The table below gives the band gaps of 10 crystals of space group P2/m, which I calculated with HSE06@PBE in GPAW. I took the structures from an earlier relaxation at the r2SCAN level. I did not calculate the mean atomic mass. It follows from the chemical formula.

```
crystal     mean atomic mass (u)  band gap (eV)
Mg5ZnO6                     23.6           5.59
Si3SnO8                     27.6           5.10
Zr3SiO8                     35.8           4.63
Ca5CdO6                     34.1           4.55
HfCd4SiO8                   56.0           2.69
Cd4SiGeO8                   48.5           2.35
BaCaMg4P4                   39.9           1.97
Mg2ZnCd3O6                  45.6           1.54
InCdS2Cl                    65.4           1.49
CsKPtC2                     78.2           1.43
```

Where the band gap is larger, the mean atomic mass tends to be lower. HfCd4SiO8 goes against this. Its band gap is larger than that of BaCaMg4P4 (2.69 eV against 1.97 eV), yet its mean atomic mass is higher (56.0 u against 39.9 u).

Some of these crystals exist only on paper, and calculations of this kind do not show which of them can be made.